**Current results on volume per atom and density for crystals that contain tellurium**

Below are the volume per atom and density for 9 crystals that contain tellurium. I obtained every value from PBE calculations run in VASP.

```
crystal      structure  volume per atom (Å³)  density (g/cm³)
GeSnTe3           P4mm                 35.33             5.40
Sc4Te            Im-3m                 29.08             3.51
RbTe4            P-6c2                 37.87             5.23
Si3Bi2TeSe2         P1                 26.27             6.22
K3Te2             R-3c                 41.92             2.95
NaTe2           C222_1                 33.60             4.58
TiW3Te           Pm-3m                 22.75            10.61
NaRhTe           P-6m2                 24.58             5.71
SnTe               R3m                 33.35             6.13
```

The volume per atom ranges from 22.75 Å³ for TiW3Te to 41.92 Å³ for K3Te2. I see a general tendency for a higher density to go with a smaller volume per atom.

I note an exception in GeSnTe3 compared with Sc4Te: its density is higher (5.40 g/cm³ versus 3.51 g/cm³), while its volume per atom is larger (35.33 Å³ versus 29.08 Å³). GeSnTe3 is denser than Sc4Te even though it has the larger volume per atom. The reason is that its atoms are heavier on average: 114.83 u against 61.48 u. Since density is the mean atomic mass divided by the volume per atom, this accounts for the difference.